The table holds 10 crystals that contain gold. It lists their densities of states near the Fermi level. VASP was used to compute these with LAK. The geometry of each crystal was first relaxed with PBEsol. The mean atomic mass is a property of the formula. The calculations do not produce it.

```
crystal    structure  mean atomic mass (u)  DOS within 0.2 eV of the Fermi level (states/eV per atom)
Au3Bi2Sb        P3m1                 188.4                                                      0.548
Au5Sb            R32                 184.4                                                      0.260
InAgAu4           R3                 168.4                                                      0.272
Au3Sn2Sb2         Cm                 153.1                                                      0.368
Ag3Au           Pmmn                 130.1                                                      0.225
InNi3AuBi       P3m1                 116.1                                                      0.418
VAu4O4         I-42m                 100.3                                                      0.299
AlAuSe2          R3m                  95.5                                                      0.140
Sr4InAuN2       Amm2                  86.3                                                      0.198
Mn3Zn4Au        Cmmm                  77.9                                                      0.529
```

The density of states near the Fermi level and the mean atomic mass seem unrelated in this set.